### Crystals of space group P3m1: maximum zone-centre phonon frequency without LO shift, density and c-axis lattice thermal conductivity at 300 K

We calculated maximum zone-centre phonon frequency without LO shift, density and c-axis lattice thermal conductivity at 300 K for 8 crystals of space group P3m1 with r2SCAN. The unnamed code was used for all runs. The results are listed below.

| crystal | max. phonon at Γ, no LO shift (cm⁻¹) | density (g/cm³) | c-axis lattice thermal conductivity at 300 K (W/(m K)) |
|---|---|---|---|
| Si11Ge | 509 | 2.59 | 38.81 |
| Al5GaN6 | 878 | 3.78 | 63.66 |
| Ga6SbP5 | 378 | 4.46 | 15.87 |
| Al3GaIn2Sb6 | 324 | 4.93 | 7.48 |
| AlGaBiP | 361 | 5.45 | 12.50 |
| Ga3InSb2As2 | 246 | 5.46 | 16.13 |
| ZnCd5Se6 | 224 | 5.48 | 4.73 |
| GaIn2SbAs2 | 218 | 5.51 | 9.23 |

Crystals with a higher maximum zone-centre phonon frequency without LO shift mostly have a higher c-axis lattice thermal conductivity at 300 K as well. The tendency does not hold for AlGaBiP and Ga3InSb2As2. Here AlGaBiP has the higher maximum zone-centre phonon frequency without LO shift, 361 cm⁻¹ against 246 cm⁻¹, but a lower c-axis lattice thermal conductivity at 300 K, 12.50 W/(m K) against 16.13 W/(m K).

Of all crystals listed, Al5GaN6 has the highest c-axis lattice thermal conductivity at 300 K (63.66 W/(m K)) and ZnCd5Se6 the lowest (4.73 W/(m K)). Of the crystals listed, 4 contain antimony. Their mean c-axis lattice thermal conductivity at 300 K is 12.18 W/(m K), against 29.93 W/(m K) for the others.